### Table of elastic constant C33, minimum direct gap and longitudinal speed of sound for crystals that contain strontium

Below are 21 crystals that contain strontium. For each one, Quantum ESPRESSO 7.5 calculations at the PBEsol level give the elastic constant C33, minimum direct gap and longitudinal speed of sound shown.

```
crystal    structure  C33 (GPa)  minimum direct gap (eV)  longitudinal speed of sound (km/s)
SrHfAl2O6     P4/mmm        385                    2.829                                7.56
SrAl2C2        P-3m1        257                    1.309                                8.14
Sr3Al2O6      I4/mmm        237                    2.282                                6.86
SrTaNO2         P4mm        152                    1.024                                5.90
K2SrNb2O7     I4/mmm        137                    1.932                                6.30
K2SrSb2O7     I4/mmm        137                    0.978                                5.71
SrSb2O6        P-31m        101                    3.233                                5.43
Sr2BrN          R-3m         91                    1.850                                4.39
Sr2IN           R-3m         85                    1.847                                4.09
SrCa2Se3       P-3m1         84                    2.735                                4.71
SrAl2Te4        I422         75                    1.469                                3.26
SrMg2Sb2       P-3m1         68                    1.540                                4.26
Sr2HN           R-3m         64                    1.782                                4.58
BaSrH4        P4/mmm         63                    0.781                                4.22
SrAlSiH         P3m1         60                    1.294                                5.89
KSr2AsCl2      P-6m2         55                    0.557                                3.72
KSr2AsBr2      P-6m2         51                    0.582                                3.42
SrCa2P2        P-3m1         49                    1.845                                5.23
CsSr2AsI2      P-6m2         48                    0.617                                2.99
RbSr2AsI2      P-6m2         47                    0.828                                3.09
SrCa2As2       P-3m1         44                    1.735                                4.39
```

In general, a higher longitudinal speed of sound goes with a higher elastic constant C33 in this table. SrCa2P2 and Sr2IN go against the tendency. The longitudinal speed of sound of SrCa2P2 is higher (5.23 km/s, compared with 4.09 km/s), and still its elastic constant C33 is lower: 49 GPa compared with 85 GPa. You find a further exception in SrAlSiH and Sr2BrN. Although SrAlSiH has the higher longitudinal speed of sound, 5.89 km/s compared with 4.39 km/s for Sr2BrN, its elastic constant C33 of 60 GPa is lower than the 91 GPa of Sr2BrN. SrAl2C2 has the highest longitudinal speed of sound in the table, 8.14 km/s, and CsSr2AsI2 has the lowest, 2.99 km/s.